**Ionisation energy, band gap and electron affinity for films with (100) faces**

Below are the ionisation energy, band gap and electron affinity of 10 films with (100) faces, as calculated using HSE03 in VASP. All structures were first relaxed at the r2SCAN level.

| crystal | crystal structure | film | ionisation energy (eV) | band gap (eV) | electron affinity (eV) |
|---|---|---|---|---|---|
| ZrHfTi2O8(100) | Imm2 | 10.1 Å | 7.934 | 2.997 | 4.94 |
| Zn2AgBO4(100) | I-42m | 9.5 Å | 7.123 | 1.875 | 5.25 |
| Cd5Te4Se(100) | I-4m2 | 4.5 Å | 5.774 | 2.355 | 3.42 |
| Al2Ga3As5(100) | I-4m2 | 8.0 Å | 5.446 | 1.559 | 3.89 |
| In5Sb3P2(100) | Imm2 | 4.4 Å | 5.337 | 1.838 | 3.50 |
| GaIn2SbAs2(100) | Imm2 | 6.5 Å | 5.165 | 0.791 | 4.37 |
| Ga3Sb2As(100) | I-4m2 | 4.2 Å | 5.114 | 1.279 | 3.83 |
| Sn4PbSe5(100) | I4/mmm | 8.5 Å | 4.711 | 1.126 | 3.58 |
| Sc3InN4(100) | I4/mmm | 11.3 Å | 4.391 | 2.090 | 2.30 |
| Sc5InN6(100) | C2/m | 9.6 Å | 3.795 | 1.380 | 2.41 |

On the whole, crystals with a higher ionisation energy also have a larger electron affinity. This does not hold for every pair. Cd5Te4Se(100) has the higher ionisation energy (5.774 eV against 5.165 eV for GaIn2SbAs2(100)), yet its electron affinity is smaller: 3.42 eV against 4.37 eV. Another exception concerns In5Sb3P2(100) and Ga3Sb2As(100). Although In5Sb3P2(100) has the higher ionisation energy of the two, 5.337 eV as opposed to 5.114 eV, its electron affinity of 3.50 eV is smaller than the 3.83 eV found for Ga3Sb2As(100).